Table of band gap, formation energy and mean nearest-neighbour distance for crystals of space group Pm that contain nitrogen

For 15 crystals of space group Pm that contain nitrogen, LDA calculations in VASP 6.6.1 yield the band gap, formation energy and mean nearest-neighbour distance shown in the table.

| crystal | band gap (eV) | formation energy (eV/atom) | mean nearest-neighbour distance (Å) |
|---|---|---|---|
| SiPb2N4 | 0.00 | 0.25 | 1.95 |
| KTlH4N2 | 0.74 | -0.34 | 1.40 |
| Al2In2As3N | 0.00 | -0.34 | 2.25 |
| RbKH4N2 | 2.10 | -0.54 | 1.47 |
| NbMo3C2N2 | 0.00 | -0.59 | 2.16 |
| NbMoCN | 0.00 | -0.72 | 2.16 |
| CrWMo6N8 | 0.00 | -0.81 | 2.10 |
| Nb2W3C2N3 | 0.00 | -0.84 | 2.18 |
| Si5PbN8 | 1.64 | -0.95 | 1.76 |
| Hf3Ge3N8 | 1.52 | -0.99 | 1.89 |
| Si5SnN8 | 2.99 | -1.13 | 1.75 |
| GaAlN2 | 3.10 | -1.27 | 1.89 |
| Si5GeN8 | 4.07 | -1.28 | 1.73 |
| ZrSi5N8 | 2.64 | -1.38 | 1.74 |
| HfSi2N4 | 2.41 | -1.42 | 1.77 |

The formation energy ranges from -1.42 eV/atom for HfSi2N4 up to 0.25 eV/atom for SiPb2N4. Crystals with a higher formation energy mostly have a smaller band gap. Compare RbKH4N2 and Nb2W3C2N3. The formation energy of RbKH4N2 is higher, -0.54 eV/atom against -0.84 eV/atom, yet its band gap of 2.10 eV is larger than the 0.00 eV of Nb2W3C2N3. Replacing one element by the next in its group raises the formation energy each time: Si5GeN8 -1.28 eV/atom, Si5SnN8 -1.13 eV/atom, Si5PbN8 -0.95 eV/atom. Calculations like these leave open whether every listed crystal can be made, and some exist only on paper.